**Calculated effective hole mass, volume per atom and effective electron mass of crystals of four elements**

This table holds calculated effective hole mass, volume per atom and effective electron mass for 13 crystals of four elements. The calculations used r2SCAN and were run in the unnamed plane-wave code.

| crystal | structure | hole mass (mₑ) | volume per atom (Å³) | electron mass (mₑ) |
|---|---|---|---|---|
| Ga3InSbAs3 | Cm | 0.06 | 25.6 | 0.03 |
| AlGa2In3Sb6 | Cm | 0.07 | 32.0 | 0.03 |
| Ga4In4As7P | Pm | 0.08 | 25.1 | 0.03 |
| Zn2CdHgSe4 | R3m | 0.20 | 25.9 | 0.07 |
| MnPb3Te2Se2 | Pm | 0.23 | 31.6 | 0.21 |
| GaCuTeS | Cc | 0.29 | 22.6 | 0.12 |
| Mg2ZnCdSe4 | I-42m | 0.41 | 25.9 | 0.17 |
| YSc4InN6 | Pm | 0.46 | 12.1 | 0.31 |
| CdPb2SeS2 | P-3m1 | 0.48 | 25.3 | 0.27 |
| Al2TlAgF8 | I4/mmm | 1.24 | 13.3 | 1.47 |
| LaAl2AsO6 | R32 | 1.77 | 10.4 | 0.34 |
| LaYAl2O6 | P-3m1 | 1.79 | 12.6 | 0.41 |
| HfCd2SnO6 | C2/m | 2.01 | 12.4 | 0.28 |

AlGa2In3Sb6 has the largest volume per atom in the table, at 32.0 Å³. LaAl2AsO6 has the smallest, at 10.4 Å³. Crystals with a larger effective hole mass mostly have a smaller volume per atom. An exception: Mg2ZnCdSe4 has a larger effective hole mass than Ga4In4As7P (0.41 mₑ against 0.08 mₑ), yet its volume per atom of 25.9 Å³ is larger than the 25.1 Å³ of Ga4In4As7P. Mean volume per atom: 11.8 Å³ for the 3 crystals that contain oxygen, 23.9 Å³ for the rest. Not all of these crystals are known to be makeable. The calculations do not settle this, and some exist only on paper.